### Crystals that contain scandium: band gaps

This table summarizes band gaps of 9 crystals that contain scandium, as computed at the PBEsol level with VASP 6.6.1. Geometry relaxation had been carried out with PBE before these calculations. No calculation enters the mean atomic mass, which is fixed by the formula.

| crystal | band gap (eV) | mean atomic mass (u) |
|---|---|---|
| Sc2TiAlO6 (P4/mmm) | 0.00 | 26.08 |
| Rb2KScH6 (Fm-3m) | 2.78 | 26.10 |
| YSc5N6 (C2/m) | 0.00 | 33.14 |
| Sc2GaN3 (P-3m1) | 0.73 | 33.61 |
| Sc3RuC4 (Immm) | 0.00 | 35.50 |
| Sc2InN3 (C2/m) | 0.94 | 41.13 |
| Sc2AlIn2N5 (I4mm) | 0.16 | 41.66 |
| ScNbPb2O6 (Pmm2) | 2.28 | 64.83 |
| ScAuGe (P6_3mc) | 0.00 | 104.85 |

Despite similar mean atomic masses, 26.08 u for Sc2TiAlO6 and 26.10 u for Rb2KScH6, their band gaps differ clearly: 0.00 eV against 2.78 eV. No clear relation between mean atomic mass and band gap is apparent in this table.